# Formation energy, volume per atom and density calculated for crystals of three elements

For 15 crystals of three elements, the formation energy, volume per atom and density were calculated with rev-vdW-DF2 using Quantum ESPRESSO 7.5, and the results are collected in the table. The column for mean atomic mass was filled in from the formulas, not from the calculations.

| crystal | structure | formation energy (eV/atom) | mean atomic mass (u) | volume per atom (Å³) | density (g/cm³) |
|---|---|---|---|---|---|
| Tl2PbC2 | P-3m1 | 1.482 | 128 | 19.34 | 10.99 |
| GePb4C3 | P6_3mc | 1.247 | 117 | 21.95 | 8.86 |
| B3SbN4 | P-6m2 | 1.062 | 26 | 11.31 | 3.86 |
| InB5As6 | Amm2 | 0.594 | 52 | 20.05 | 4.27 |
| AlB2As3 | Fmm2 | 0.432 | 46 | 21.87 | 3.46 |
| ZnSiN2 | P-6m2 | 0.387 | 30 | 12.05 | 4.19 |
| WAsBr | P-6m2 | 0.148 | 113 | 19.92 | 9.41 |
| GeTe3S | Cm | −0.010 | 97 | 29.08 | 5.57 |
| CdGeSe2 | I4/mcm | −0.096 | 86 | 22.83 | 6.24 |
| Bi4As2Se3 | P-3m1 | −0.205 | 136 | 28.15 | 8.01 |
| In4GeTe7 | P-3m1 | −0.224 | 119 | 30.34 | 6.50 |
| B2PN | Amm2 | −0.285 | 17 | 12.29 | 2.25 |
| Ga2Ge2Se5 | P-3m1 | −0.356 | 76 | 22.05 | 5.69 |
| Pb2SeS | P4/mmm | −0.610 | 131 | 27.94 | 7.81 |
| Sc2Ge2S5 | P-3m1 | −1.276 | 44 | 20.65 | 3.53 |

In this set, the density was highest for Tl2PbC2, with 10.99 g/cm³, and lowest for B2PN, with 2.25 g/cm³. Across the table, the density was generally higher for crystals whose mean atomic mass was higher. The tendency did not hold for Pb2SeS and WAsBr. Although the mean atomic mass of Pb2SeS was higher (131 u, compared with 113 u), its density came out lower (7.81 g/cm³, compared with 9.41 g/cm³). Since density is mean atomic mass over volume per atom, the larger volume per atom of Pb2SeS (27.94 Å³, compared with 19.92 Å³ for WAsBr) made it the less dense of the two despite its heavier atoms. AlB2As3 and B3SbN4 were a further exception: AlB2As3 had the higher mean atomic mass of the two (46 u against 26 u), yet its density was lower than that of B3SbN4 (3.46 g/cm³ against 3.86 g/cm³). The volume per atom explained the result: 21.87 Å³ for AlB2As3 against 11.31 Å³ for B3SbN4. This difference more than made up for the heavier atoms of AlB2As3, so AlB2As3 was the less dense crystal.